This table contains 10 aluminium vacancies with their defect formation energy, outward shift of the neighbours and maximum shift of a host atom, calculated with SevenNet-0 in SevenNet 0.13.0.

| crystal | crystal structure | defect | defect formation energy (eV) | mean outward shift of neighbours (Å) | max. shift of a host atom (Å) |
|---|---|---|---|---|---|
| Al2Ru | Fddd | Al vacancy, cell of 23 atoms | 0.514 | -0.085 | 0.306 |
| CaAl9CoAu | P-6m2 | Al vacancy (2-fold site), cell of 23 atoms | 0.795 | -0.058 | 0.361 |
| Al | hcp | Al vacancy, −2.4% biaxial strain in the (0001) plane, cell of 35 atoms | 0.570 | -0.027 | 0.032 |
| HfAl3 | I4/mmm | Al vacancy (site 1 of 3), cell of 31 atoms | 1.541 | -0.013 | 0.055 |
| AlF3 | Cmcm | Al vacancy (site 2 of 2), cell of 23 atoms | 3.436 | -0.012 | 0.306 |
| Ti4AlAsC2 | P-6m2 | Al vacancy, cell of 31 atoms | 2.204 | 0.005 | 0.120 |
| Al3NiRh2 | P-3m1 | Al vacancy (8-fold site), cell of 35 atoms | 2.092 | 0.018 | 0.057 |
| ZnAl3GaCdO8 | R3m | Al vacancy, cell of 27 atoms | 11.069 | 0.199 | 0.310 |
| NaAlO2 | R-3m | Al vacancy, +1.2% biaxial strain in the (0001) plane, cell of 27 atoms | 11.371 | 0.199 | 0.214 |
| Al4GeO8 | C2/m | Al vacancy (4-fold site), cell of 25 atoms | 11.610 | 0.206 | 0.302 |

In this table, maximum shift of a host atom does not follow defect formation energy in any clear way. Maximum shift of a host atom: maximum 0.361 Å for the Al vacancy in CaAl9CoAu, minimum 0.032 Å for the Al vacancy in Al. The defects are neutral. Their energies refer to atoms exchanged with the pure elements.